UPET calculations with PET-MAD-S 1.6 supplied the maximum zone-centre phonon frequency without LO shift, minimum optical phonon frequency and lattice parameter a of the 9 crystals with the Heusler structure tabulated below.

| crystal | max. phonon at Γ, no LO shift (cm⁻¹) | min. optical phonon at Γ (cm⁻¹) | a (Å) |
|---|---|---|---|
| LiGaPd2 | 405.30 | 142 | 6.008 |
| Li2MgHg | 354.45 | 118 | 6.549 |
| Li2CdGe | 334.69 | 85 | 6.391 |
| Li2CdSn | 309.82 | 78 | 6.653 |
| Li2CdPb | 287.52 | 64 | 6.793 |
| LiGa2Ge | 245.80 | 77 | 6.558 |
| Mg2CdAg | 225.05 | 79 | 6.731 |
| Ta2CdMo | 191.57 | 104 | 6.557 |
| Zn2AgAu | 144.71 | 90 | 6.290 |

Crystals with a larger lattice parameter a tend to have a lower minimum optical phonon frequency. Li2MgHg runs against this tendency: its lattice parameter a of 6.549 Å is larger than that of Zn2AgAu (6.290 Å), yet its minimum optical phonon frequency, 118 cm⁻¹, is higher than the 90 cm⁻¹ of Zn2AgAu.